Maximum atomic spin moment and band gap on the k-point mesh in crystals of three elements

VASP calculations with r2SCAN provided the maximum atomic spin moment and band gap on the k-point mesh of the 9 crystals of three elements in the table. These calculations used structures relaxed in advance with PBE+U. Gaps under 0.1 eV are given as zero.

```
crystal    structure  max. spin moment of an atom (μB)  gap on the k-point mesh (eV)
Zn3FeO4       Pmn2_1                               3.6                          0.00
NbVO5           Pnma                               0.0                          2.15
ZrMn6O8         R-3m                               4.5                          2.10
Mn2Fe2O7        Fdd2                               3.9                          0.98
K4CoO3            Cc                               2.5                          0.74
KV8O13            P1                               1.8                          0.00
NaMn8O13         R-3                               3.9                          0.00
Li7Cr5O12       C2/m                               2.9                          0.00
NiSb2O4     P4_2/mbc                               1.7                          1.94
```

Among the crystals listed, the maximum atomic spin moment gives no clear indication of the band gap on the k-point mesh.